# Elastic constant C11, elastic constant C44, product of resistivity and mean free path and shear modulus of crystals that contain rhodium

Below are the elastic constant C11, elastic constant C44, product of resistivity and mean free path and shear modulus of 11 crystals that contain rhodium. All values were calculated with PBEsol using Quantum ESPRESSO.

```
crystal             C11 (GPa)  C44 (GPa)  resistivity × mean free path (×10⁻¹⁶ Ω m²)  shear modulus (GPa)
LiGa2Rh (Heusler)       141.8       86.7                                         8.0                 42.5
YRh (CsCl type)         166.2       40.6                                        14.8                 37.4
RhTe (NiAs type)        195.8       38.3                                        10.0                 39.9
SrRh2P2 (I4/mmm)        200.2       26.0                                        13.9                 42.8
LaRh2Si2 (I4/mmm)       246.7      101.9                                        14.4                 86.0
FeRh (CsCl type)        298.4      126.9                                         7.8                 90.2
Al3NiRhRu (P4mm)        318.8      119.7                                        16.4                112.2
NbNi2Rh (P4/mmm)        376.2      149.6                                        33.2                121.4
NbCo2Rh (P4/mmm)        421.0      191.5                                         9.2                151.2
NbRh3 (Cu3Au type)      446.5      202.6                                         9.4                165.3
NbRhIr2 (P4/mmm)        533.4      246.1                                        10.9                202.3
```

None of the other crystals reaches the product of resistivity and mean free path of NbNi2Rh, which is 33.2 ×10⁻¹⁶ Ω m², and none goes below that of FeRh, which is 7.8 ×10⁻¹⁶ Ω m². Put side by side, the product of resistivity and mean free path and elastic constant C44 values show no clear pattern.